## Crystals that contain germanium compared by elastic constant C12, Young's modulus and density

The table below lists the elastic constant C12, Young's modulus and density of 13 crystals that contain germanium, all calculated with MACE-MPA-0 in MACE 0.3.16.

| crystal | C12 (GPa) | Young's modulus (GPa) | density (g/cm³) |
|---|---|---|---|
| SiGeO4 (P-42_1m) | 157.22 | 406.33 | 5.1 |
| GePb4C3 (P-43m) | 55.84 | 68.45 | 8.8 |
| HfNiGe (half-Heusler) | 109.31 | 191.47 | 10.2 |
| HfTaGe2 (P4/mmm) | 149.96 | 132.99 | 11.2 |
| Si3Ge (P-4m2) | 28.00 | 115.11 | 3.1 |
| YTaSiGeO8 (I-4m2) | 65.59 | 185.43 | 5.8 |
| Si4GeC5 (P3m1) | 118.37 | 359.78 | 3.7 |
| ZrTa2Ge3 (P-3m1) | 75.65 | 155.33 | 10.0 |
| Si5Ge9 (R3m) | 47.12 | 108.51 | 4.2 |
| BaGaGeH (P3m1) | 23.86 | 66.73 | 5.4 |
| Ge2Sn5Pb3 (R3m) | 27.93 | 24.78 | 6.4 |
| Pd6SiGe2 (P-6) | 124.41 | 114.62 | 9.9 |
| VSiGe (P4mm) | 107.36 | 238.04 | 6.1 |

SiGeO4 tops the list for elastic constant C12 with 157.22 GPa, while BaGaGeH comes last with 23.86 GPa. As a rule, elastic constant C12 and Young's modulus rise together in this table. The tendency has exceptions, among them HfTaGe2 and VSiGe. Although the elastic constant C12 of HfTaGe2 is higher, at 149.96 GPa against 107.36 GPa, its Young's modulus is lower: 132.99 GPa against 238.04 GPa. Also at odds with the tendency are Pd6SiGe2 and YTaSiGeO8. Of the two, Pd6SiGe2 has the higher elastic constant C12, at 124.41 GPa against 65.59 GPa for YTaSiGeO8, and yet its Young's modulus of 114.62 GPa is lower than the 185.43 GPa of YTaSiGeO8.